**Calculated lattice parameter a and density of crystals with the rock-salt structure**

For 7 crystals with the rock-salt structure we compute the lattice parameter a and density with PBEsol+D3(BJ) in VASP. The table gives the values. The mean atomic mass does not come from the calculations. It follows from the formula.

| crystal | mean atomic mass (u) | a (Å) | density (g/cm³) |
|---|---|---|---|
| PbSb | 164.5 | 6.16 | 9.3 |
| HgTe | 164.1 | 5.92 | 10.5 |
| WGe | 128.2 | 5.06 | 13.2 |
| SnTe | 123.2 | 6.20 | 6.9 |
| SnSe | 98.8 | 5.87 | 6.5 |
| SnS | 75.4 | 5.68 | 5.5 |
| NbSi | 60.5 | 5.04 | 6.3 |

Among the crystals, WGe reaches the highest density with 13.2 g/cm³, while SnS shows the lowest density with 5.5 g/cm³. Sorting by density, we find that the mean atomic mass mostly rises along with it.

WGe departs from this tendency. Its density is higher than that of PbSb (13.2 g/cm³ against 9.3 g/cm³), but its mean atomic mass is lower (128.2 u against 164.5 u). Here the heavier atoms of PbSb do not make it denser than WGe. They occupy 29.2 Å³ each against 16.2 Å³, and with density defined as mean atomic mass over volume per atom, this explains why PbSb is less dense. The density rises steadily through the series SnS 5.5 g/cm³, SnSe 6.5 g/cm³, SnTe 6.9 g/cm³, in which one element descends its group. Grouping the 3 crystals that contain tin gives a mean density of 6.3 g/cm³. Outside this group the mean is 9.8 g/cm³.